Calculated density of states near the Fermi level and maximum atomic spin moment of films with (10-10) faces that contain germanium

For 8 films with (10-10) faces that contain germanium I have computed the density of states near the Fermi level and maximum atomic spin moment with PBEsol, using Quantum ESPRESSO 7.5. The results are collected in the table below.

| crystal | crystal structure | film | DOS within 0.2 eV of the Fermi level (states/eV per atom) | max. spin moment of an atom (μB) |
|---|---|---|---|---|
| Mn5Pd3Pt2Ge5(10-10) | – | 10 Å, Pt at the surface | 0.49 | 3.58 |
| Mn5Ni2Pd3Ge5(10-10) | – | 10 Å, Ni at the surface | 0.52 | 3.54 |
| MnPdGe(10-10) | P-62m | 16.2 Å | 0.42 | 3.53 |
| Hf2Mn5Pd3Ge5(10-10) | – | 10 Å, Hf at the surface | 0.70 | 3.25 |
| Fe2Co3Ge(10-10) | P-3m1 | 6.9 Å | 0.70 | 2.90 |
| Fe5Ge3Pb2(10-10) | – | 7 Å, Pb at the surface | 0.83 | 2.19 |
| Fe5Ge3Sn2(10-10) | – | 7 Å, Sn at the surface | 0.86 | 2.19 |
| FeGe(10-10) | P6/mmm | 14.1 Å | 0.70 | 2.06 |

There is a tendency, though not a strict one, for the maximum atomic spin moment to decrease as the density of states near the Fermi level increases. Consider Fe5Ge3Pb2(10-10) and FeGe(10-10). The density of states near the Fermi level is 0.83 states/eV per atom for Fe5Ge3Pb2(10-10) and 0.70 states/eV per atom for FeGe(10-10), so Fe5Ge3Pb2(10-10) has the higher density of states near the Fermi level. Its maximum atomic spin moment, however, is larger: 2.19 μB, as against 2.06 μB.